We ran PBE calculations in CP2K for 17 films that contain tantalum, and the table gives their band gap and electron affinity. Before these calculations, the structures were relaxed with PBEsol.

```
crystal,crystal structure,film,band gap (eV),electron affinity (eV)
LaTaO4(001),P2_1/c,3.8 Å,4.22,1.626
Na2TaNbO6(11-20),R-3,5.5 Å,3.48,2.541
BaTa2O6(100),Pbam,12.2 Å,2.70,3.156
YTaO4(010),P2/c,16.3 Å,4.14,3.507
LuTaO4(010),P2/c,16.2 Å,4.13,3.605
Ta2O5(010),Pmmn,6.5 Å,1.92,3.656
TaAlO4(100),C2/m,11.6 Å,3.99,3.689
Li2TaNbO6(010),Amm2,6.6 Å,4.01,3.883
ScTaO4(110),I4_1md,9.5 Å,3.71,4.004
LaTaSi2O8(100),I-4m2,6.9 Å,3.19,4.129
Sc2TaNbO8(001),Immm,3.4 Å,2.16,4.208
LiTa2AgTe6(010),C2/m,3.7 Å,0.47,4.409
TaBiTe4(100),Pmn2_1,5.8 Å,0.31,4.423
BaTaSbO6(11-20),P312,10.7 Å,2.51,4.791
TaInSe2S2(001),P2_1/c,6.3 Å,0.84,4.879
TaNO(001),P2_1/c,7.7 Å,1.94,4.956
TaVCdO6(010),Cm,5.5 Å,1.99,5.277
```

Crystals with a larger electron affinity mostly have a smaller band gap. The tendency does not hold for Li2TaNbO6(010) and BaTa2O6(100). The electron affinity of Li2TaNbO6(010) is larger, at 3.883 eV against 3.156 eV, but its band gap is larger: 4.01 eV against 2.70 eV. LaTaSi2O8(100) and Ta2O5(010) also go against the tendency. The electron affinity of LaTaSi2O8(100) is larger, at 4.129 eV compared with 3.656 eV for Ta2O5(010), but its band gap is larger, with 3.19 eV against 1.92 eV. Of all entries, TaVCdO6(010) has the largest electron affinity (5.277 eV) and LaTaO4(001) the smallest electron affinity (1.626 eV).